The 9 crystals of space group P4/mmm that contain oxygen below are listed with their Poisson's ratio, longitudinal speed of sound, elastic constant C33 and Debye temperature, computed by MACE-MPA-0 in MACE. Calculations of this kind do not show whether all of these crystals can be made. Some of them exist only on paper.

| crystal | Poisson's ratio | longitudinal speed of sound (km/s) | C33 (GPa) | elastic Debye temperature (K) |
|---|---|---|---|---|
| BaSrCuTeO2 | 0.269 | 4.18 | 82 | 282 |
| BaYAg2O5 | 0.355 | 4.39 | 61 | 282 |
| EuZrSO2 | 0.265 | 5.06 | 82 | 361 |
| Ba2TaAsO6 | 0.265 | 5.35 | 148 | 410 |
| Sr2NbSnO6 | 0.269 | 6.29 | 262 | 487 |
| BaSrNb2O6 | 0.306 | 6.55 | 308 | 479 |
| YTiSO2 | 0.334 | 6.57 | 165 | 448 |
| Ca2Cr2O5 | 0.334 | 7.04 | 163 | 508 |
| Na2TaNbO6 | 0.269 | 7.63 | 392 | 608 |

Crystals with a higher Debye temperature tend to have a higher longitudinal speed of sound. Counter to this, Sr2NbSnO6 combines a higher Debye temperature than YTiSO2 (487 K against 448 K) with a lower longitudinal speed of sound (6.29 km/s against 6.57 km/s).